# Computed elastic constant C12, elastic constant C33 and density for crystals of space group R-3m

The entries in the table are the elastic constant C12, elastic constant C33 and density of 14 crystals of space group R-3m, computed with PBEsol in GPAW.

```
crystal,C12 (GPa),C33 (GPa),density (g/cm³)
CsLuF4,49,100,6.1
ScAlN2,127,510,4.3
MgPbN2,84,276,8.8
ZrHfN2,155,440,10.7
ZrCdN2,120,281,7.7
KLuF4,52,80,5.3
InBiTe2,19,49,7.5
MgZnSe2,51,133,5.3
Ba2AsCl,19,34,4.5
NaAgF2,45,104,5.3
Mg3Sn2S2,26,102,4.0
RbBiTe2,14,44,6.1
K4BeSb2,9,38,2.5
SiGe,45,171,3.9
```

As a rule, though not always, a crystal with a higher elastic constant C33 also has a higher elastic constant C12. The trend does not hold for SiGe and KLuF4. With 171 GPa, SiGe has the higher elastic constant C33 (against 80 GPa for KLuF4), but its elastic constant C12 is lower: 45 GPa against 52 GPa. Averaged over the 4 crystals that contain nitrogen, the elastic constant C12 is 122 GPa. For the remaining crystals the mean is 33 GPa.